The following table collects the calculated maximum zone-centre phonon frequency without LO shift and Drude plasma energy of 9 crystals that contain niobium. The calculations were carried out in the unnamed plane-wave code at the r2SCAN level.

```
crystal   structure  max. phonon at Γ, no LO shift (cm⁻¹)  Drude plasma energy (eV)
NbW       CsCl type                                232.87                     8.208
TiTaNb2        P4mm                                226.76                     6.785
NbRh3    Cu3Au type                                217.93                     5.716
NbB            Cmcm                                604.34                     4.930
HfNbC2        P-3m1                                647.11                     4.760
TiNb2Al      P4/mmm                                303.78                     4.310
TiNbGe         P3m1                                275.10                     3.794
Nb2C      CdI2 type                                614.32                     3.105
NbN       NiAs type                                664.26                     3.096
```

A higher Drude plasma energy goes, as a rule, with a lower maximum zone-centre phonon frequency without LO shift. An exception is NbW compared with NbRh3. Although NbW has the higher Drude plasma energy, 8.208 eV against 5.716 eV, its maximum zone-centre phonon frequency without LO shift of 232.87 cm⁻¹ is higher than the 217.93 cm⁻¹ of NbRh3. The tendency is also violated by NbB relative to TiNbGe. With 4.930 eV, the Drude plasma energy of NbB is higher than the 3.794 eV of TiNbGe, whereas the maximum zone-centre phonon frequency without LO shift of NbB is higher, at 604.34 cm⁻¹ against 275.10 cm⁻¹.